For 7 crystals of space group Pmc2_1, the band gaps were calculated with MS2. The calculations were run in VASP, and the results are collected in the table below. Each crystal structure had first been relaxed using PBE. The mean atomic mass requires no calculation of the crystal. It is fixed by the composition.

| crystal | mean atomic mass (u) | band gap (eV) |
|---|---|---|
| ZrSiO4 | 30.55 | 4.747 |
| Cu2IF | 68.25 | 1.286 |
| Cu2IBr | 83.47 | 0.990 |
| Cu2ICl | 72.36 | 0.969 |
| PdPtSi2 | 89.42 | 0.000 |
| PdPtGe2 | 111.69 | 0.000 |
| Pt2SiGe | 122.72 | 0.000 |

Down the group, the band gap does not change in one direction: Cu2IF 1.286 eV, Cu2ICl 0.969 eV, Cu2IBr 0.990 eV. In general, the band gap falls as the mean atomic mass rises, though not in every case. Cu2IBr and Cu2ICl run against this tendency. Cu2IBr has the higher mean atomic mass (83.47 u against 72.36 u), yet its band gap is larger (0.990 eV against 0.969 eV). The 3 crystals that contain platinum have a mean band gap of 0.000 eV. For the others, the mean is 1.998 eV.